We calculated the band gap, ionisation energy and electron affinity of 15 films with (11-20) faces with revPBE in SIESTA 5.4.2, and the table collects the results. The geometries come from an earlier relaxation with PBEsol.

| crystal | crystal structure | film | band gap (eV) | ionisation energy (eV) | electron affinity (eV) |
|---|---|---|---|---|---|
| ScZnAlO4(11-20) | R3m | 8.0 Å | 3.4 | 5.61 | 2.24 |
| ZrZnO3(11-20) | R3c | 5.3 Å | 3.3 | 6.17 | 2.89 |
| LuYO3(11-20) | P3m1 | 3.6 Å | 3.2 | 4.28 | 1.09 |
| ScAlN2(11-20) | P3m1 | 8.3 Å | 2.3 | 3.91 | 1.59 |
| HgCdSe2(11-20) | P3m1 | 6.5 Å | 1.7 | 5.59 | 3.86 |
| GaAlN2(11-20) | P3m1 | 4.7 Å | 1.7 | 5.26 | 3.53 |
| Si5Sn(11-20) | P3m1 | 6.0 Å, H-capped | 1.5 | 4.76 | 3.22 |
| ZnHgTeSe(11-20) | R3m | 8.6 Å | 1.3 | 5.26 | 3.94 |
| B2PN(11-20) | P3m1 | 8.6 Å | 0.8 | 4.53 | 3.68 |
| ZrSiC2(11-20) | P6_3mc | 6.6 Å | 0.7 | 3.12 | 2.41 |
| In2AsN(11-20) | P3m1 | 5.8 Å | 0.5 | 4.70 | 4.23 |
| InCuO2(11-20) | R-3m | 5.0 Å | 0.4 | 4.29 | 3.87 |
| ScAlInN3(11-20) | P3m1 | 7.8 Å | 0.4 | 3.71 | 3.32 |
| AgInTe2(11-20) | R3m | 6.6 Å | 0.2 | 4.47 | 4.28 |
| MoSi3C4(11-20) | P3m1 | 6.2 Å | 0.2 | 4.41 | 4.26 |

Averaged over the 4 crystals that contain oxygen, the band gap is 2.6 eV. For the remaining crystals the mean is 1.0 eV. The band gap and the electron affinity tend to move in opposite directions: a larger band gap usually means a smaller electron affinity. For HgCdSe2(11-20) and ZrSiC2(11-20), the band gap is 1.7 eV and 0.7 eV, and the electron affinity is 3.86 eV and 2.41 eV. Here the crystal with the larger band gap has the larger electron affinity, against the tendency. Another exception is ZnHgTeSe(11-20) compared with ScAlInN3(11-20). Although ZnHgTeSe(11-20) has the larger band gap, 1.3 eV against 0.4 eV for ScAlInN3(11-20), it has a larger electron affinity: 3.94 eV against 3.32 eV.